Listed below are the band gap and ionisation energy of 6 films that contain aluminium. All values were obtained from PBE+D3(BJ) calculations in GPAW. Prior to these calculations, the crystal structures were relaxed with PBE.

| crystal | crystal structure | film | band gap (eV) | ionisation energy (eV) |
|---|---|---|---|---|
| Al2O3(100) | C2/m | 11.6 Å | 4.33 | 6.9 |
| Al2GaP3(010) | Cc | 17.5 Å | 1.17 | 5.6 |
| Al3As2P(11-20) | P3m1 | 8.0 Å | 1.23 | 5.5 |
| Al2Ga2BiSb2As(11-20) | – | 9 Å, As at the surface | 0.70 | 4.7 |
| Al3Sb2As(11-20) | P3m1 | 8.6 Å | 0.87 | 5.0 |
| Al2PN(11-20) | P3m1 | 7.0 Å | 1.53 | 5.3 |

For most pairs of crystals in the table, the one with the higher ionisation energy also has the larger band gap. An exception is Al2GaP3(010): its ionisation energy is higher than that of Al2PN(11-20) (5.6 eV against 5.3 eV), yet its band gap is smaller (1.17 eV against 1.53 eV). For the 3 crystals that contain arsenic, the mean ionisation energy is 5.1 eV. For the remaining crystals it is 5.9 eV.